The table lists elastic constant C11, elastic constant C44 and Debye temperature for 12 crystals of two elements. All values are calculated with PET-OMat-S+D3(BJ) in UPET 0.3.1.

\begin{tabular}{lrrr}
\hline
crystal & C11 (GPa) & C44 (GPa) & elastic Debye temperature (K) \\
\hline
SrTe2 (Pa-3) & 34.36 & 3.2 & 93 \\
CsF (rock salt) & 46.15 & 7.7 & 168 \\
HgTe (wurtzite) & 58.92 & 11.0 & 132 \\
BaS (rock salt) & 100.81 & 17.2 & 250 \\
ZrO2 (P4\_2/nmc) & 364.68 & 33.8 & 523 \\
CaH2 (fluorite) & 105.67 & 36.5 & 644 \\
ZnSe (zinc blende) & 84.95 & 38.5 & 268 \\
MgSe (rock salt) & 134.74 & 43.2 & 399 \\
Sc4C3 (R-3m) & 172.01 & 53.3 & 462 \\
MgO (wurtzite) & 190.08 & 60.3 & 565 \\
ScN (P6\_3/mmc) & 229.18 & 128.6 & 633 \\
CO2 (P4\_12\_12) & 353.17 & 196.9 & 1119 \\
\hline
\end{tabular}

On the whole, the higher the elastic constant C11, the higher the Debye temperature. An exception is ZrO2: its elastic constant C11 is higher than that of CaH2 (364.68 GPa against 105.67 GPa), yet its Debye temperature is lower (523 K against 644 K).